Calculated densities of states near the Fermi level of crystals of space group Amm2

rSCAN calculations in VASP gave the densities of states near the Fermi level listed here for 11 crystals of space group Amm2. The crystal structures were relaxed beforehand with PBE. Mean atomic mass comes from the formula, not from the calculations.

| crystal | DOS within 0.2 eV of the Fermi level (states/eV per atom) | mean atomic mass (u) |
|---|---|---|
| GaIn3Ag3Au | 0.314 | 116.8 |
| Ni5CuBi2 | 0.958 | 96.9 |
| TaRe2Mo2P5 | 0.476 | 90.0 |
| Zr3CoPd2Ge3 | 0.466 | 84.8 |
| Ni3Cu3Sn2 | 0.516 | 75.5 |
| NbFePb2O6 | 0.087 | 65.9 |
| In3B5C | 0.202 | 45.6 |
| PdB3P3 | 0.116 | 33.1 |
| Al2B2SbN3 | 0.178 | 29.9 |
| Al3B5C | 0.165 | 16.3 |
| Mg3B5C | 0.141 | 15.4 |

The highest density of states near the Fermi level belongs to Ni5CuBi2 (0.958 states/eV per atom), the lowest to NbFePb2O6 (0.087 states/eV per atom). In most pairs of crystals, the one with the higher density of states near the Fermi level also has the higher mean atomic mass. Ni3Cu3Sn2 goes against this: its density of states near the Fermi level is higher than that of GaIn3Ag3Au (0.516 states/eV per atom against 0.314 states/eV per atom), yet its mean atomic mass is lower (75.5 u against 116.8 u). A further exception concerns Al2B2SbN3 and NbFePb2O6. Although the density of states near the Fermi level of Al2B2SbN3 is higher (0.178 states/eV per atom against 0.087 states/eV per atom), its mean atomic mass is lower (29.9 u against 65.9 u). Mean density of states near the Fermi level: 0.160 states/eV per atom for the 5 crystals that contain boron, 0.469 states/eV per atom for the rest.